### Calculated mean nearest-neighbour distance and elastic constant C11 of crystals that contain magnesium

This table holds calculated mean nearest-neighbour distance and elastic constant C11 for 9 crystals that contain magnesium. The method is SevenNet-0, the program SevenNet 0.13.0.

| crystal | structure | mean nearest-neighbour distance (Å) | C11 (GPa) |
|---|---|---|---|
| Mg4SiGeO8 | I-4 | 1.792 | 118.96 |
| Mg2Cu3O5 | I-4m2 | 1.972 | 171.03 |
| MgCd2CoO4 | P3m1 | 2.061 | 125.38 |
| MgZnIn4N4F4 | F-43m | 2.070 | 105.90 |
| Ca2MgAsN | P4/mmm | 2.447 | 119.13 |
| Mg2SiSnAs4 | I-4 | 2.487 | 62.96 |
| Mg6TeSeS4 | P3m1 | 2.509 | 69.24 |
| Mg2HgSn2S5 | I4/mmm | 2.624 | 95.64 |
| Mg2CdCu | Heusler | 2.875 | 64.38 |

Crystals with a larger mean nearest-neighbour distance mostly have a lower elastic constant C11. One exception is MgCd2CoO4. Its mean nearest-neighbour distance is larger than that of Mg4SiGeO8, 2.061 Å against 1.792 Å, but its elastic constant C11 is higher, 125.38 GPa against 118.96 GPa. One more counterexample is given by Mg2HgSn2S5 and Mg2SiSnAs4. The mean nearest-neighbour distance of Mg2HgSn2S5, 2.624 Å, is larger than the 2.487 Å of Mg2SiSnAs4, yet the elastic constant C11 of Mg2HgSn2S5, 95.64 GPa, is higher than the 62.96 GPa of Mg2SiSnAs4. Averaged over the 3 crystals that contain oxygen, the elastic constant C11 is 138.46 GPa, against 86.21 GPa for the others. At 171.03 GPa, the elastic constant C11 of Mg2Cu3O5 is the highest in the table. At 62.96 GPa, that of Mg2SiSnAs4 is the lowest.